**Calculated distance to the site's neighbours and maximum gap near the Fermi level of point defects in crystals that contain indium**

This section records the distance to the site's neighbours and maximum gap near the Fermi level calculated for 16 point defects in crystals that contain indium. All values came from PBEsol calculations carried out in GPAW.

| crystal | crystal structure | defect | mean distance to neighbours (Å) | max. gap near the Fermi level (eV) |
|---|---|---|---|---|
| Al3In2As3P2 | R3m | S-doped, cell of 30 atoms | 2.49 | 0.306 |
| In3AsP2 | P3m1 | 8.33% Zn | 2.41 | 0.315 |
| CsRbInAgBr6 | F-43m | Mg-doped, cell of 40 atoms | 2.66 | 0.364 |
| InBi2SbTe6 | – | S-doped, sheet, cell of 20 atoms | 2.66 | 0.375 |
| In2HgSe4 | I-4 | Al-doped, cell of 35 atoms | 2.43 | 0.589 |
| GaIn3Se3S | – | 16.7% Pb, sheet | 2.80 | 0.674 |
| In2O3 | R-3c | W-doped, cell of 30 atoms | 1.98 | 0.760 |
| InTe | – | 5.56% Pb, sheet | 2.98 | 0.814 |
| Al2GaInSe6 | P1 | 16.7% Ti | 2.45 | 0.948 |
| AlInAsP | P3m1 | 11.1% Se, +1% biaxial strain in the (0001) plane | 2.63 | 1.061 |
| In4Se3S | – | 6.25% Cd, sheet | 2.66 | 1.185 |
| Al2InP3 | P3m1 | Zn-doped, cell of 24 atoms | 2.36 | 1.230 |
| InS | – | 5.56% P, sheet | 2.49 | 1.254 |
| Sc4AlInN6 | Cm | 12.5% Cd | 2.33 | 1.321 |
| GaIn3Se4 | – | 8.33% Sn, sheet | 2.71 | 1.448 |
| InCl3 | – | Y-doped, sheet, cell of 32 atoms | 2.62 | 3.981 |

No crystal in the table exceeded InTe with 5.56% Pb in distance to the site's neighbours (2.98 Å), and none fell below W-doped In2O3 (1.98 Å). The values did not reveal any clear connection between the distance to the site's neighbours and the maximum gap near the Fermi level. For AlInAsP with 11.1% Se and Y-doped InCl3, the distance to the site's neighbours was close (2.63 Å and 2.62 Å), whereas the maximum gap near the Fermi level was not: 1.061 eV for AlInAsP with 11.1% Se and 3.981 eV for Y-doped InCl3.